We calculate the layer spacing and mean nearest-neighbour distance of 9 sheets that contain selenium with r2SCAN+D3(BJ) in GPAW 26.7.0, and the following table reports the results.

| crystal | form | layer spacing (Å) | mean nearest-neighbour distance (Å) |
|---|---|---|---|
| BiSbSe3 | parallel, Se over Sb | 9.94 | 2.853 |
| HgSnSe2 | 2 layers | 7.97 | 2.676 |
| InSe | 3 layers | 8.47 | 2.660 |
| GeSe2 | turned 180°, Se over Se | 6.83 | 2.549 |
| TiSe2 | 4 layers | 6.07 | 2.547 |
| As2Se3 | 2 layers | 6.82 | 2.477 |
| GeSeS | 3 layers | 6.02 | 2.463 |
| WSeS | 4 layers | 6.38 | 2.449 |
| NbGaSe2S2 | 2 layers | 5.96 | 2.390 |

For the layer spacing, BiSbSe3 marks the upper end of the table at 9.94 Å, and NbGaSe2S2 marks the lower end at 5.96 Å. On the whole, the layer spacing grows with the mean nearest-neighbour distance, although the trend admits exceptions.

Compare HgSnSe2 with InSe. The mean nearest-neighbour distance of HgSnSe2 is larger (2.676 Å against 2.660 Å), while its layer spacing is smaller (7.97 Å against 8.47 Å). Averaged over the 3 crystals that contain sulfur, the layer spacing is 6.12 Å. For the rest of the table it is 7.68 Å.